### Crystals that contain indium: Poisson's ratio, Young's modulus and formation energy

For 9 crystals that contain indium, PET-MAD-S 1.6+D3(BJ) calculations in UPET yield the Poisson's ratio, Young's modulus and formation energy shown in the table.

| crystal | structure | Poisson's ratio | Young's modulus (GPa) | formation energy (eV/atom) |
|---|---|---|---|---|
| AgInTe2 | I-42d | 0.39 | 28 | -0.340 |
| In3Se2S | Cm | 0.27 | 41 | -0.699 |
| Ga2In4Se5S | Cm | 0.26 | 44 | -0.683 |
| Sc2In2As3F3 | C2 | 0.34 | 45 | -1.884 |
| GaInSeS | P-6m2 | 0.26 | 46 | -0.696 |
| AlGaInSb3 | P3m1 | 0.28 | 63 | -0.198 |
| AlGa3In2As3P3 | P1 | 0.26 | 98 | -0.454 |
| InB7N8 | Cm | 0.20 | 131 | -0.998 |
| Lu2ScInN4 | I-4m2 | 0.19 | 333 | -1.673 |

A higher Young's modulus usually goes with a lower Poisson's ratio in this set. Compare AlGaInSb3 and Ga2In4Se5S. The Young's modulus of AlGaInSb3 is higher, 63 GPa against 44 GPa, yet its Poisson's ratio of 0.28 is higher than the 0.26 of Ga2In4Se5S. AgInTe2 tops the table in Poisson's ratio with 0.39. Lu2ScInN4 sits at the bottom with 0.19.